This table summarizes surface energy and ionisation energy of 12 films with (010) faces, as computed at the PBEsol level with VASP.

| crystal | crystal structure | film | surface energy (J/m²) | ionisation energy (eV) |
|---|---|---|---|---|
| HfTiO4(010) | P2_1/m | 3.8 Å | 0.506 | 7.6 |
| CaCdS2O8(010) | Amm2 | 3.5 Å | 0.346 | 7.3 |
| Cd3TeSeS(010) | Cm | 8.7 Å | 0.307 | 5.6 |
| B4PN3(010) | Cm | 5.2 Å | 1.013 | 5.6 |
| AlInAsP(010) | Cc | 4.1 Å | 0.611 | 5.6 |
| MgSiN2(010) | Pna2_1 | 16.2 Å | 2.129 | 5.5 |
| ScInN2(010) | Pmc2_1 | 12.2 Å | 1.368 | 5.3 |
| AlGa3As2P2(010) | Cm | 9.8 Å | 0.800 | 5.2 |
| PbSnS2(010) | Amm2 | 8.2 Å | 0.360 | 5.2 |
| Ga3In2As5(010) | Cm | 4.1 Å | 0.497 | 5.2 |
| CuBiS2(010) | Pnma | 3.9 Å | 0.290 | 4.7 |
| Si2GeC(010) | Cm | 6.9 Å | 0.809 | 4.5 |

We see no systematic dependence of ionisation energy on surface energy here. With a surface energy of 0.506 J/m², HfTiO4(010) is close to Ga3In2As5(010) (0.497 J/m²). Their ionisation energies, however, are 7.6 eV and 5.2 eV.